Each row is one of 9 films that contain selenium. The columns hold the mean nearest-neighbour distance, surface energy and band gap. We calculated them in VASP with PBE.

```
crystal,crystal structure,film,mean nearest-neighbour distance (Å),surface energy (J/m²),band gap (eV)
PdSe2(001),Pa-3,9.3 Å,2.474,0.21,0.0
ZrSeS(110),Imma,5.3 Å,2.479,0.40,1.1
Zn4HgTeSe4(100),Imm2,8.4 Å,2.484,0.23,1.1
Fe2TeSe(11-20),P-6m2,4.0 Å,2.493,0.28,0.0
SnPbSeS(11-20),R3m,6.4 Å,2.656,0.35,0.5
Sc2GeTe2Se2(100),Imm2,8.6 Å,2.682,0.20,0.6
Sb2Te2Se(010),Cm,8.4 Å,2.732,0.20,0.9
Pb5Se2S3(100),Imm2,8.6 Å,2.784,0.24,1.3
LaSe(001),rock salt,12.2 Å,2.997,0.49,0.0
```

The mean surface energy is 0.23 J/m² for the 4 crystals that contain tellurium. It is 0.34 J/m² for all the others. The surface energy and the band gap do not follow each other in any clear way in this set.